For 12 point defects in crystals that contain rhodium, the density of states near the Fermi level, distance to the site's neighbours and change in volume per atom were calculated with PBEsol using the unnamed code, and the results are collected in the table below.

```
crystal,crystal structure,defect,DOS within 0.4 eV of the Fermi level (states/eV per atom),mean distance to neighbours (Å),change in volume (%)
ThGaRh,P-62m,16.7% Zr,0.660,3.02,-2.54
PtRh,R-3m,12.5% Ni,1.546,2.69,-1.79
Cr3Rh,Pm-3n,"Co-doped, cell of 32 atoms",1.385,2.48,-0.99
Rh3Si2,P-3m1,"Fe-doped, cell of 30 atoms",0.283,2.62,-0.74
YRh2Ge2,I4/mmm,10% Si,0.470,2.38,-0.64
Pt5Rh,P4/mmm,"Cu-doped, cell of 54 atoms",1.468,2.71,-0.39
Rh3W,P6_3/mmc,"Mo-doped, cell of 24 atoms",0.716,2.70,-0.08
LaRhSi3,I4mm,20% Pd,0.338,2.42,0.35
MnRhSb,half-Heusler,"In-doped, cell of 24 atoms",0.676,2.64,0.61
Rh2Ru5,C2/m,"Au-doped, cell of 35 atoms",1.041,2.73,0.69
MnInPd2Rh2,Pm,12.5% Au,0.874,2.77,0.75
CrRh3,Cu3Au type,8.33% Pt,0.970,2.67,0.80
```

Of the crystals listed, CrRh3 with 8.33% Pt has the largest change in volume per atom (0.80 %) and ThGaRh with 16.7% Zr the smallest (-2.54 %). The change in volume per atom does not appear to follow the distance to the site's neighbours in any consistent way here. PtRh with 12.5% Ni and CrRh3 with 8.33% Pt have almost the same distance to the site's neighbours (2.69 Å and 2.67 Å) but clearly different values of change in volume per atom (-1.79 % and 0.80 %).